The table lists the density of states near the Fermi level and Fermi velocity of 9 crystals that contain carbon, calculated with rev-vdW-DF2 in CP2K 2026.2. All calculations used structures previously relaxed with PBEsol. No calculation is involved in the mean atomic mass, which follows from the composition given by the formula.

| crystal | structure | DOS within 0.2 eV of the Fermi level (states/eV per atom) | mean atomic mass (u) | mean Fermi velocity (×10⁵ m/s) |
|---|---|---|---|---|
| SnGeSiC | Pmm2 | 0.3 | 58 | 8.73 |
| ZrHfCN | R3m | 0.2 | 74 | 8.59 |
| TaNbC2 | R-3m | 0.3 | 74 | 7.67 |
| ZrNbCN | R3m | 0.3 | 53 | 6.83 |
| HfNbCN | R3m | 0.3 | 74 | 6.77 |
| NbWC | P3m1 | 0.4 | 96 | 6.34 |
| TiWC | P3m1 | 0.3 | 81 | 2.25 |
| HfWC | P3m1 | 0.3 | 125 | 2.24 |
| ZrWC | P3m1 | 0.5 | 96 | 2.16 |

As a rule, a higher Fermi velocity goes with a lower mean atomic mass, though not in every case. The tendency does not hold for ZrHfCN and ZrNbCN. The Fermi velocity of ZrHfCN, 8.59 ×10⁵ m/s, is higher than that of ZrNbCN, 6.83 ×10⁵ m/s, but its mean atomic mass, 74 u, is higher than the 53 u of ZrNbCN.